Results for crystals of space group I-4m2: elastic constant C33, minimum optical phonon frequency and maximum zone-centre phonon frequency without LO shift

This step of the workflow collects the elastic constant C33, minimum optical phonon frequency and maximum zone-centre phonon frequency without LO shift of 12 crystals of space group I-4m2, each calculated with LDA using VASP.

| crystal | C33 (GPa) | min. optical phonon at Γ (cm⁻¹) | max. phonon at Γ, no LO shift (cm⁻¹) |
|---|---|---|---|
| SiGe9 | 126 | 58.9 | 393.95 |
| In3AsP2 | 94 | 54.6 | 321.69 |
| HfSiO4 | 344 | 179.0 | 822.05 |
| SnSiO4 | 299 | 168.6 | 853.98 |
| In5SbAs2P2 | 84 | 33.4 | 307.81 |
| Mg2CdHg2S5 | 72 | 26.8 | 360.42 |
| Ga5SbAs2P2 | 118 | 51.8 | 357.00 |
| Al2InAs3 | 99 | 62.1 | 372.43 |
| Si2Ge3Sn | 120 | 58.1 | 387.75 |
| YTaSi2O8 | 508 | 106.9 | 1069.94 |
| GaB2PN2 | 435 | 227.9 | 940.56 |
| Zn5TeS4 | 103 | 43.2 | 327.31 |

Across most of the table, the crystals with a higher maximum zone-centre phonon frequency without LO shift are also the ones with a higher elastic constant C33. In3AsP2 and Mg2CdHg2S5 are one counterexample. The maximum zone-centre phonon frequency without LO shift of Mg2CdHg2S5 (360.42 cm⁻¹) is higher than that of In3AsP2 (321.69 cm⁻¹), but the elastic constant C33 of Mg2CdHg2S5 (72 GPa) is lower than that of In3AsP2 (94 GPa). Al2InAs3 and Ga5SbAs2P2 also depart from the tendency: the maximum zone-centre phonon frequency without LO shift is higher for Al2InAs3 (372.43 cm⁻¹) than for Ga5SbAs2P2 (357.00 cm⁻¹), whereas the elastic constant C33 is lower for Al2InAs3 (99 GPa) than for Ga5SbAs2P2 (118 GPa). If only the 3 crystals that contain oxygen are considered, the mean elastic constant C33 is 384 GPa. The remaining crystals give a mean of 139 GPa.